## Table of volume per atom, formation energy and density for crystals of four elements

Calculated values only: volume per atom, formation energy and density of 12 crystals of four elements, obtained with VASP at the rev-vdW-DF2 level. Mean atomic masses come from the formulas, not from the calculations.

```json
[
  {"crystal": "Ge2BiSbTe5", "structure": "R3m", "volume per atom (Å³)": 31.28, "formation energy (eV/atom)": -0.1227, "density (g/cm³)": 6.6, "mean atomic mass (u)": 124},
  {"crystal": "In2GeSnTe5", "structure": "R3m", "volume per atom (Å³)": 30.75, "formation energy (eV/atom)": -0.2250, "density (g/cm³)": 6.4, "mean atomic mass (u)": 118},
  {"crystal": "Ga2In2TeSe3", "structure": "P3m1", "volume per atom (Å³)": 28.80, "formation energy (eV/atom)": -0.4346, "density (g/cm³)": 5.3, "mean atomic mass (u)": 92},
  {"crystal": "Sn2Te5SeC", "structure": "P3m1", "volume per atom (Å³)": 27.79, "formation energy (eV/atom)": 0.3661, "density (g/cm³)": 6.4, "mean atomic mass (u)": 107},
  {"crystal": "YbGePBr", "structure": "R3m", "volume per atom (Å³)": 24.93, "formation energy (eV/atom)": -1.1625, "density (g/cm³)": 5.9, "mean atomic mass (u)": 89},
  {"crystal": "ZrPtTe2S2", "structure": "Pm", "volume per atom (Å³)": 23.93, "formation energy (eV/atom)": -0.7856, "density (g/cm³)": 7.0, "mean atomic mass (u)": 101},
  {"crystal": "Cr4S3Cl4O", "structure": "Pmm2", "volume per atom (Å³)": 18.98, "formation energy (eV/atom)": -1.0789, "density (g/cm³)": 3.4, "mean atomic mass (u)": 38},
  {"crystal": "Al2CuPbS5", "structure": "P3m1", "volume per atom (Å³)": 18.69, "formation energy (eV/atom)": -0.7621, "density (g/cm³)": 4.8, "mean atomic mass (u)": 54},
  {"crystal": "CdCuSn2O4", "structure": "P4mm", "volume per atom (Å³)": 16.34, "formation energy (eV/atom)": -0.9977, "density (g/cm³)": 6.1, "mean atomic mass (u)": 60},
  {"crystal": "Si3GePb2C4", "structure": "R3m", "volume per atom (Å³)": 15.45, "formation energy (eV/atom)": 0.4557, "density (g/cm³)": 6.7, "mean atomic mass (u)": 62},
  {"crystal": "Al3B3SbN5", "structure": "Cm", "volume per atom (Å³)": 14.88, "formation energy (eV/atom)": -0.5634, "density (g/cm³)": 2.8, "mean atomic mass (u)": 25},
  {"crystal": "Al3InB2N6", "structure": "Cm", "volume per atom (Å³)": 11.76, "formation energy (eV/atom)": -0.7896, "density (g/cm³)": 3.5, "mean atomic mass (u)": 25}
]
```

- A higher mean atomic mass tends to come with a higher density in this set.
- Not every pair fits. In2GeSnTe5 has 118 u for the mean atomic mass and Si3GePb2C4 has 62 u, but the density of In2GeSnTe5 (6.4 g/cm³) is lower than that of Si3GePb2C4 (6.7 g/cm³).
- Density is mean atomic mass over volume per atom. For In2GeSnTe5 the atoms are heavier, but the volume per atom is 30.75 Å³ against 15.45 Å³ for Si3GePb2C4. This larger volume makes In2GeSnTe5 the less dense crystal.